Ionisation energy, minimum direct gap and electron affinity of films with (110) faces from calculation

For this numerical experiment the ionisation energy, minimum direct gap and electron affinity of 14 films with (110) faces were calculated with SCAN, using GPAW, and the results are collected in the following table. The crystal structures were taken from an earlier relaxation with PBE.

```
crystal	crystal structure	film	ionisation energy (eV)	minimum direct gap (eV)	electron affinity (eV)
ScAlN2(110)	P4/mmm	4.3 Å	3.7	1.393	2.307
Ga5Bi2Sb3(110)	–	11 Å, Bi at the surface	4.3	0.448	4.016
GaSb(110)	–	11 Å, Sb at the surface	4.7	0.658	4.184
In3SbAs2(110)	–	13 Å, Sb at the surface	4.7	0.369	4.291
Si(110)	diamond	9.7 Å, H-capped	4.9	1.349	3.587
InAs(110)	–	13 Å, As at the surface	5.1	0.661	4.392
GaAs(110)	zinc blende	8.1 Å	5.2	1.402	3.911
InP(110)	zinc blende	10.5 Å	5.4	1.315	4.106
AlAs(110)	zinc blende	14.2 Å	5.6	1.683	4.440
LiInTe2(110)	I-42d	11.5 Å	5.9	1.923	3.936
BP(110)	zinc blende	6.4 Å	6.0	1.774	5.132
CdS(110)	zinc blende	18.8 Å	6.3	1.645	4.624
LiAgF2(110)	Pmn2_1	8.5 Å	6.7	2.062	4.694
BaPbCl4(110)	–	10 Å, Pb at the surface	7.2	4.089	3.289
```

Crystals with a larger minimum direct gap tend to have a higher ionisation energy as well, although the trend is not strict. One pair that departs from this trend is ScAlN2(110) and InAs(110). Although the minimum direct gap of ScAlN2(110) is larger (1.393 eV compared with 0.661 eV), its ionisation energy of 3.7 eV is lower than the 5.1 eV found for InAs(110).